Debye temperature, heat capacity at 300 K and shear modulus across a set of crystals with the half-Heusler structure that contain antimony

Here are 15 crystals with the half-Heusler structure that contain antimony with their Debye temperature, heat capacity at 300 K and shear modulus. Every value comes from a PET-OMAD-S calculation in UPET 0.3.1.

| crystal | elastic Debye temperature (K) | isobaric heat capacity at 300 K (J/(K·mol of atoms)) | shear modulus (GPa) |
|---|---|---|---|
| ScPtSb | 284.31 | 23.93 | 53.20 |
| LuPtSb | 235.92 | 24.68 | 48.64 |
| ScPdSb | 298.22 | 24.02 | 44.13 |
| MgCuSb | 305.98 | 24.32 | 36.76 |
| LuPdSb | 238.24 | 24.81 | 40.64 |
| TiIrSb | 260.67 | 23.46 | 45.04 |
| InNiSb | 230.37 | 24.78 | 28.54 |
| NbRuSb | 323.21 | 23.68 | 61.14 |
| MgPtSb | 237.15 | 24.24 | 34.70 |
| TiRhSb | 318.60 | 23.64 | 51.86 |
| ScNiSb | 381.29 | 23.69 | 62.88 |
| MgNiSb | 347.69 | 23.79 | 47.51 |
| TaFeSb | 330.64 | 23.50 | 76.36 |
| MgAgSb | 186.23 | 24.95 | 15.25 |
| MgPdSb | 248.09 | 24.26 | 28.05 |

Sort by shear modulus and the Debye temperature mostly climbs along, though a few crystals step out of line. Take LuPtSb and MgCuSb: the shear modulus is higher for LuPtSb (48.64 GPa against 36.76 GPa), but the Debye temperature is lower (235.92 K against 305.98 K). The series MgNiSb 347.69 K, MgPdSb 248.09 K, MgPtSb 237.15 K shows the Debye temperature falling at each step down the group. The 3 crystals that contain scandium have a mean Debye temperature of 321.27 K. For the others it is 271.90 K.